# Crystals of space group Cm that contain phosphorus, with calculated bulk modulus, formation energy, estimated Vickers hardness and Poisson's ratio

Calculations with PET-MAD-S 1.6 in UPET gave the bulk modulus, formation energy, estimated Vickers hardness and Poisson's ratio shown here. The table contains 13 crystals of space group Cm that contain phosphorus.

\begin{tabular}{lrrrr}
\hline
crystal & bulk modulus (GPa) & formation energy (eV/atom) & estimated Vickers hardness (GPa) & Poisson's ratio \\
\hline
AlGa5As3P3 & 71.5 & -0.50 & 6.65 & 0.2446 \\
Ga2In2Sb2AsP & 52.2 & -0.24 & 4.07 & 0.2798 \\
Al3GaIn2P6 & 75.2 & -0.56 & 6.07 & 0.2698 \\
B8PN7 & 327.3 & -1.01 & 48.02 & 0.1330 \\
B6AsP5 & 165.3 & -0.42 & 22.68 & 0.1513 \\
Al3In2Sb2P3 & 60.6 & -0.38 & 4.72 & 0.2799 \\
Ga3In2P5 & 72.5 & -0.44 & 6.31 & 0.2583 \\
AlGa5As3P2N & 81.2 & -0.43 & 7.58 & 0.2438 \\
Ga2In4As3P3 & 62.9 & -0.39 & 5.03 & 0.2750 \\
Ga2In2SbAsP2 & 60.0 & -0.33 & 4.93 & 0.2696 \\
Al3Ga2InP5N & 85.9 & -0.55 & 7.30 & 0.2629 \\
Al2Ga2P3N & 99.2 & -0.63 & 9.36 & 0.2414 \\
AlGa3Sb3P & 54.3 & -0.27 & 4.90 & 0.2506 \\
\hline
\end{tabular}

The formation energy ranges from −1.01 eV/atom for B8PN7 to −0.24 eV/atom for Ga2In2Sb2AsP. As a rule, a higher formation energy comes with a lower bulk modulus. The trend is clear but not strict. Against the trend, the bulk modulus of B6AsP5 is higher than that of Al3GaIn2P6, at 165.3 GPa against 75.2 GPa. This holds although the formation energy of B6AsP5 is higher, at −0.42 eV/atom against −0.56 eV/atom. A mean formation energy of −0.66 eV/atom holds for the 4 crystals that contain nitrogen. The remaining crystals give a mean of −0.39 eV/atom.